Debye temperature, Poisson's ratio and shear modulus for a set of crystals of space group Pm-3m that contain oxygen

Here we collect calculated values of the Debye temperature, Poisson's ratio and shear modulus for 7 crystals of space group Pm-3m that contain oxygen. Every value comes from LDA calculations run in SIESTA.

```
crystal,elastic Debye temperature (K),Poisson's ratio,shear modulus (GPa)
Mg3NiO4,852.6,0.2191,131.54
Mg3CuO4,819.9,0.2216,123.70
BaMg3O4,557.3,0.2558,68.14
Zn3CdO4,488.1,0.3278,76.04
Ba3MgO4,365.9,0.2778,47.83
Cd4SO3,361.8,0.3343,53.54
Cd4S3O,317.8,0.3251,40.75
```

- The highest shear modulus in the table belongs to Mg3NiO4, at 131.54 GPa, and the lowest to Cd4S3O, at 40.75 GPa.
- The Debye temperature and the shear modulus tend to rise together: a higher Debye temperature mostly goes with a higher shear modulus.
- Compare BaMg3O4 with Zn3CdO4. The Debye temperature is 557.3 K for BaMg3O4 and 488.1 K for Zn3CdO4, so BaMg3O4 has the higher Debye temperature, but its shear modulus is lower: 68.14 GPa against 76.04 GPa.
- If we separate out the 3 crystals that contain cadmium, their mean shear modulus comes to 56.78 GPa, compared with 92.80 GPa for the rest.